# Computed formation energies of crystals that contain oxygen

For 18 crystals that contain oxygen, formation energies were computed with MACE-MPA-0+D3(BJ), using MACE, and are collected below. The column for mean atomic mass is fixed by each formula and was not calculated.

<table>
<tr><th>crystal</th><th>structure</th><th>mean atomic mass (u)</th><th>formation energy (eV/atom)</th></tr>
<tr><td>Li3AlGa2O6</td><td>C2/m</td><td>23.6</td><td>-2.464</td></tr>
<tr><td>Mg2SiGeO6</td><td>R3</td><td>24.5</td><td>-2.680</td></tr>
<tr><td>LiGaO2</td><td>Pna2_1</td><td>27.2</td><td>-2.232</td></tr>
<tr><td>CaZrO3</td><td>cubic perovskite</td><td>35.9</td><td>-3.294</td></tr>
<tr><td>RbNaSeO4</td><td>P-3m1</td><td>35.9</td><td>-1.555</td></tr>
<tr><td>La2Si3O9</td><td>P6_3/m</td><td>36.1</td><td>-3.333</td></tr>
<tr><td>Na3TaNb2O9</td><td>Amm2</td><td>38.6</td><td>-2.675</td></tr>
<tr><td>Sr3Ti2SnO9</td><td>Cmmm</td><td>41.4</td><td>-3.075</td></tr>
<tr><td>BaHfAl2O6</td><td>P4/mmm</td><td>46.6</td><td>-3.082</td></tr>
<tr><td>Cu2O</td><td>Pn-3m</td><td>47.7</td><td>-0.401</td></tr>
<tr><td>HfZn2GeO6</td><td>R3</td><td>47.8</td><td>-2.249</td></tr>
<tr><td>LaTaGe2O8</td><td>I-4m2</td><td>49.4</td><td>-2.516</td></tr>
<tr><td>Ba2ScNbO6</td><td>P4/mmm</td><td>50.9</td><td>-3.252</td></tr>
<tr><td>Mg3Zn3Se5O</td><td>R32</td><td>56.7</td><td>-0.959</td></tr>
<tr><td>CeO2</td><td>fluorite</td><td>57.4</td><td>-3.681</td></tr>
<tr><td>MgSn5O6</td><td>Cm</td><td>59.5</td><td>-1.636</td></tr>
<tr><td>Sr3TeO2</td><td>P-3m1</td><td>70.4</td><td>-2.371</td></tr>
<tr><td>CsLaAu4O8</td><td>I-4</td><td>84.8</td><td>-1.085</td></tr>
</table>

Across these crystals, formation energy and mean atomic mass do not follow each other in any evident way. Looking down the formation energy column, the values run from -3.681 eV/atom for CeO2 to -0.401 eV/atom for Cu2O.